Unnamed-code calculations at the PBEsol level gave the electronic permittivity, bulk modulus and formation energy of 8 crystals that contain scandium shown in the table.

```
crystal     structure  electronic relative permittivity  bulk modulus (GPa)  formation energy (eV/atom)
Sc2TaNbO8          P2                              5.29              179.49                     -3.2093
LuSc2F9          Cmmm                              2.18               91.57                     -3.9767
ScInO3            R32                              4.80              177.18                     -2.5926
ScI3O9           P6_3                              4.33               31.26                     -1.0763
Sc2GaIn2N5       C2/m                              9.62              196.76                     -0.7366
Sc2Al3GaN6       C2/m                              7.53              234.38                     -1.3328
YSc2In2N5         R3m                              9.34              188.78                     -1.0868
ScAlO3            R3c                              4.23              189.79                     -3.3232
```

The electronic permittivity is highest for Sc2GaIn2N5 (9.62) and lowest for LuSc2F9 (2.18). The formation energy and the electronic permittivity tend to increase together: crystals with a higher formation energy mostly have a higher electronic permittivity. ScI3O9 has a higher formation energy than Sc2TaNbO8 (-1.0763 eV/atom against -3.2093 eV/atom), but its electronic permittivity is lower (4.33 against 5.29). ScI3O9 and YSc2In2N5 differ little in formation energy (-1.0763 eV/atom against -1.0868 eV/atom) but clearly in electronic permittivity (4.33 against 9.34). Of the crystals in the table, 3 contain nitrogen. Their mean electronic permittivity is 8.83, while that of the others is 4.17.